## Calculated ionisation energy, minimum direct gap and electron affinity for films with (010) faces

For 11 films with (010) faces, the ionisation energy, minimum direct gap and electron affinity were calculated at the RPBE level using SIESTA 5.4.2. The results are collected in the following table. Before the calculations, each structure was relaxed using PBE.

```
crystal          crystal structure    film  ionisation energy (eV)  minimum direct gap (eV)  electron affinity (eV)
NbVO5(010)                      Cm   9.3 Å                   6.525                     1.83                   4.817
Ge2N2O(010)                 Cmc2_1  11.7 Å                   6.413                     1.72                   4.696
SiGeN2O(010)                    Cm   6.0 Å                   6.263                     1.79                   4.477
ScAl3Ga2N6(010)               C2/m  13.4 Å                   4.698                     0.50                   4.202
GeSnN2(010)                   Ima2   3.9 Å                   4.728                     1.21                   3.690
Na3ScCl6(010)               P2_1/c  10.8 Å                   6.666                     3.26                   3.410
GaCuTeSe(010)                   Cc   4.2 Å                   5.019                     1.71                   3.392
YSc2N3(010)                   C2/m  14.8 Å                   2.240                     0.42                   2.086
Sc2TiSiO7(010)                  Cm   4.4 Å                   4.949                     3.12                   1.885
Ba3Cd2As4(010)                C2/m   4.7 Å                   2.281                     0.67                   1.650
ZrO2(010)                   P2_1/c   7.9 Å                   3.327                     2.33                   0.996
```

The minimum direct gap is largest for Na3ScCl6(010) and smallest for YSc2N3(010), at 3.26 eV and 0.42 eV respectively. A larger minimum direct gap mostly goes with a higher ionisation energy in this table. An exception: ZrO2(010) has a larger minimum direct gap than GaCuTeSe(010) (2.33 eV and 1.71 eV), but the ionisation energy of ZrO2(010), 3.327 eV, is lower than that of GaCuTeSe(010), 5.019 eV. Another counterexample follows from the values for Sc2TiSiO7(010) and Ge2N2O(010). The minimum direct gap is 3.12 eV for Sc2TiSiO7(010) and 1.72 eV for Ge2N2O(010), and the ionisation energy is 4.949 eV for Sc2TiSiO7(010) and 6.413 eV for Ge2N2O(010), so Sc2TiSiO7(010) has the larger minimum direct gap but its ionisation energy is lower. Averaged over the 5 crystals that contain nitrogen, the minimum direct gap is 1.13 eV, compared with 2.15 eV for the remaining crystals.